Calculations with r2SCAN, carried out in the unnamed plane-wave code, gave the mean nearest-neighbour distance and band gap of 11 crystals of space group P2/m that contain oxygen shown in the table.

| crystal | mean nearest-neighbour distance (Å) | band gap (eV) |
|---|---|---|
| NbW3O8 | 1.974 | 0.000 |
| SiGe3O8 | 1.833 | 3.175 |
| BaSrZrHfO6 | 2.219 | 3.939 |
| TaNb3O8 | 1.993 | 0.000 |
| KLaZrTiO6 | 2.121 | 2.604 |
| Ti3NbO8 | 1.967 | 0.000 |
| TiSi3O8 | 1.795 | 1.589 |
| Bi4S3O3 | 2.493 | 0.785 |
| Ti3VO8 | 1.930 | 0.000 |
| Ca3Cu2HgO6 | 2.053 | 0.000 |
| TaW3O8 | 1.975 | 0.000 |

The mean nearest-neighbour distance ranged from 1.795 Å for TiSi3O8 to 2.493 Å for Bi4S3O3. A comparison of the band gap with the mean nearest-neighbour distance revealed no systematic connection for these crystals.